# Computed density, mean nearest-neighbour distance and formation energy in crystals of space group C2/m that contain gallium

Below are 11 crystals of space group C2/m that contain gallium. Their density, mean nearest-neighbour distance and formation energy come from PET-OMat-S calculations run in UPET.

```
crystal    density (g/cm³)  mean nearest-neighbour distance (Å)  formation energy (eV/atom)
Sc7GaN8              4.542                               2.2340                       -1.71
YSc6GaN8             4.758                               2.2006                       -1.66
Sc4AlGaN6            4.614                               2.1535                       -1.46
Sc2GaN3              5.068                               2.1957                       -1.29
ZrNb2Ga9             7.546                               2.7138                       -0.34
Al5GaP6              3.307                               2.5250                       -0.29
CaScGa8              5.357                               2.6266                       -0.28
ZrTa2Ga9             9.053                               2.7115                       -0.26
KScGa8               5.161                               2.6909                       -0.18
GaInSbAs             6.664                               2.8906                        0.05
GaInSbP              6.220                               2.8239                        0.13
```

The formation energy ranges from -1.71 eV/atom for Sc7GaN8 up to 0.13 eV/atom for GaInSbP. In most cases a crystal whose formation energy is higher than another's also has a mean nearest-neighbour distance that is larger. This does not hold for Sc4AlGaN6 against Sc7GaN8. With -1.46 eV/atom its formation energy is higher than the -1.71 eV/atom of Sc7GaN8, but its mean nearest-neighbour distance is smaller: 2.1535 Å compared with 2.2340 Å. The mean formation energy is -1.53 eV/atom for the 4 crystals that contain nitrogen and -0.17 eV/atom for those that do not.